10 films with (111) faces. Columns: density of states near the Fermi level, work function and net spin moment per atom. Values calculated with r2SCAN, run in VASP 6.6.1. Before the runs, all structures had been relaxed with PBEsol.

| crystal | crystal structure | film | DOS within 0.2 eV of the Fermi level (states/eV per atom) | work function (eV) | net moment per atom (μB) |
|---|---|---|---|---|---|
| Ni2Au3(111) | – | 12 Å, Ni at the surface | 0.49 | 4.86 | 0.3 |
| FeNi3(111) | Cu3Au type | 8.1 Å | 0.58 | 5.07 | 1.3 |
| FePd3(111) | Cu3Au type | 8.8 Å | 0.61 | 4.94 | 1.1 |
| Fe(111) | – | 7 Å, Fe at the surface | 0.74 | 3.65 | 2.7 |
| FePt3(111) | Cu3Au type | 6.7 Å | 0.83 | 5.31 | 1.1 |
| MnPt3(111) | – | 9 Å, Mn at the surface | 0.83 | 5.15 | 1.2 |
| Fe3Pt(111) | Cu3Au type | 4.2 Å | 0.83 | 4.88 | 2.4 |
| Co3Pt(111) | Cu3Au type | 8.3 Å | 0.95 | 5.02 | 1.5 |
| Fe3Ni(111) | Cu3Au type | 8.0 Å | 0.96 | 5.08 | 2.3 |
| Ni(111) | fcc | 14.0 Å | 1.12 | 4.90 | 0.7 |

The largest net spin moment per atom belongs to Fe(111) (2.7 μB) and the smallest to Ni2Au3(111) (0.3 μB). Density of states near the Fermi level versus net spin moment per atom: no discernible pattern.